This table brings together the minimum direct gap and mean nearest-neighbour distance of 9 crystals that contain thallium. The numbers come from calculations with vdW-DF-cx in SIESTA. One column, the mean atomic mass, is simply worked out from the formula rather than calculated.

| crystal | structure | minimum direct gap (eV) | mean nearest-neighbour distance (Å) | mean atomic mass (u) |
|---|---|---|---|---|
| TlBiSe2 | R-3m | 0.20 | 3.0489 | 142.83 |
| InTlSe2 | R3m | 0.52 | 2.9205 | 119.29 |
| Tl3AsS3 | R3m | 0.67 | 2.6314 | 112.03 |
| TlF | CsCl type | 1.62 | 2.8883 | 111.69 |
| LaMgTlMoO6 | F-43m | 1.65 | 2.1141 | 55.95 |
| NaTl2RhF6 | Fm-3m | 1.74 | 2.2222 | 64.86 |
| KAl2TlH8 | Cmmm | 2.58 | 1.9149 | 25.46 |
| KAl2TlCl8 | Cmmm | 3.72 | 2.5160 | 48.42 |
| KAl2TlF8 | Cmmm | 5.97 | 1.9967 | 37.45 |

At the top of the range, the minimum direct gap of KAl2TlF8 is largest, at 5.97 eV. At the bottom sits TlBiSe2, with 0.20 eV. As a rule, though not without exceptions, a crystal with a larger minimum direct gap in this table has a lower mean atomic mass.

Not every crystal fits, though. NaTl2RhF6 has a minimum direct gap of 1.74 eV against 1.65 eV for LaMgTlMoO6, but its mean atomic mass, at 64.86 u, is higher than the 55.95 u of LaMgTlMoO6. The 3 crystals that contain potassium have a mean minimum direct gap of 4.09 eV, compared with 1.07 eV for the rest.